**Minimum direct gap and mean nearest-neighbour distance of crystals that contain selenium**

The following table gives calculated values of minimum direct gap and mean nearest-neighbour distance for 9 crystals that contain selenium. All calculations used LAK and were run in VASP.

```
crystal    structure  minimum direct gap (eV)  mean nearest-neighbour distance (Å)
MgSe       rock salt                     3.90                                 2.75
Mg2SeS          P3m1                     3.86                                 2.49
RbLaSe2         R-3m                     3.07                                 3.18
Mg5Te3Se2      I-4m2                     2.86                                 2.70
IrSbSe         P2_13                     1.83                                 2.63
RbSe3Br          R3m                     1.54                                 2.74
LiAlSe2          R3m                     1.50                                 2.37
ZrHfSe4        I-4m2                     1.17                                 2.67
Pb2SeS        P4/nmm                     1.13                                 3.04
```

At one end of the minimum direct gap range stands MgSe with 3.90 eV. At the other end stands Pb2SeS with 1.13 eV. No clear trend connects the minimum direct gap with the mean nearest-neighbour distance for these crystals.